## A table of minimum direct gap, volume per atom and minimum optical phonon frequency for crystals that contain gallium

SIESTA 5.4.2 calculations at the PBE+D3(BJ) level supplied the minimum direct gap, volume per atom and minimum optical phonon frequency of the 8 crystals that contain gallium collected here.

```
crystal,structure,minimum direct gap (eV),volume per atom (Å³),min. optical phonon at Γ (cm⁻¹)
Ga2TeSe,R3m,0.3,27.749,48
GaAs,wurtzite,0.4,23.397,52
GaAlAs2,P3m1,0.8,23.169,61
GaInP2,R3m,0.7,23.300,61
Ga4SbAsP2,P-42m,0.3,23.360,64
Ga2AsP,P3m1,0.9,21.888,66
GaAlP2,P3m1,1.7,20.517,89
GaInN2,R3m,0.2,13.849,99
```

Of all the crystals listed, GaInN2 has the highest minimum optical phonon frequency (99 cm⁻¹) and Ga2TeSe the lowest minimum optical phonon frequency (48 cm⁻¹). In most rows, volume per atom and minimum optical phonon frequency pull in opposite directions: a larger volume per atom usually comes with a lower minimum optical phonon frequency. The rule does not hold for every pair. Ga4SbAsP2 has a larger volume per atom than GaAlAs2 (23.360 Å³ against 23.169 Å³), yet a higher minimum optical phonon frequency (64 cm⁻¹ against 61 cm⁻¹).